Worked example: shear modulus, elastic constant C11 and volume per atom of crystals that contain ruthenium

Below are 13 crystals that contain ruthenium. For each one the shear modulus, elastic constant C11 and volume per atom were calculated with PET-OMat-S, using UPET 0.3.1.

```json
[
  {"crystal": "FeRuSb2O6", "structure": "R3", "shear modulus (GPa)": 14.97, "C11 (GPa)": 118, "volume per atom (Å³)": 13.3},
  {"crystal": "Cu2Ru2SbAs", "structure": "P4mm", "shear modulus (GPa)": 32.30, "C11 (GPa)": 192, "volume per atom (Å³)": 16.4},
  {"crystal": "Li4NiRu3O8", "structure": "R-3m", "shear modulus (GPa)": 44.87, "C11 (GPa)": 171, "volume per atom (Å³)": 9.3},
  {"crystal": "Al4CuRu", "structure": "P4/mmm", "shear modulus (GPa)": 50.64, "C11 (GPa)": 191, "volume per atom (Å³)": 16.6},
  {"crystal": "AlCoNiRu", "structure": "F-43m", "shear modulus (GPa)": 64.73, "C11 (GPa)": 216, "volume per atom (Å³)": 12.3},
  {"crystal": "Ni2Cu2Ru", "structure": "I4/mmm", "shear modulus (GPa)": 65.71, "C11 (GPa)": 280, "volume per atom (Å³)": 11.9},
  {"crystal": "Ni3RuSi2", "structure": "P-3m1", "shear modulus (GPa)": 66.58, "C11 (GPa)": 370, "volume per atom (Å³)": 11.5},
  {"crystal": "GaRu3", "structure": "I4/mmm", "shear modulus (GPa)": 66.71, "C11 (GPa)": 288, "volume per atom (Å³)": 14.0},
  {"crystal": "ZrPtRuSi2", "structure": "I-4m2", "shear modulus (GPa)": 85.19, "C11 (GPa)": 291, "volume per atom (Å³)": 15.8},
  {"crystal": "Ni3Ru", "structure": "R-3m", "shear modulus (GPa)": 101.57, "C11 (GPa)": 381, "volume per atom (Å³)": 11.7},
  {"crystal": "NiCuRu4", "structure": "P-3m1", "shear modulus (GPa)": 110.83, "C11 (GPa)": 428, "volume per atom (Å³)": 13.2},
  {"crystal": "NiRu2", "structure": "CdI2 type", "shear modulus (GPa)": 127.31, "C11 (GPa)": 462, "volume per atom (Å³)": 13.0},
  {"crystal": "RhRu3", "structure": "P-6m2", "shear modulus (GPa)": 153.89, "C11 (GPa)": 509, "volume per atom (Å³)": 13.8}
]
```

Of all the crystals, Al4CuRu has the largest volume per atom. It is 16.6 Å³. At the other end stands Li4NiRu3O8, with 9.3 Å³. The elastic constant C11 and the volume per atom show no clear relation in this table. Now group the crystals. Those that contain nickel number 7. Their volume per atom averages 11.8 Å³, against 15.0 Å³ for the others.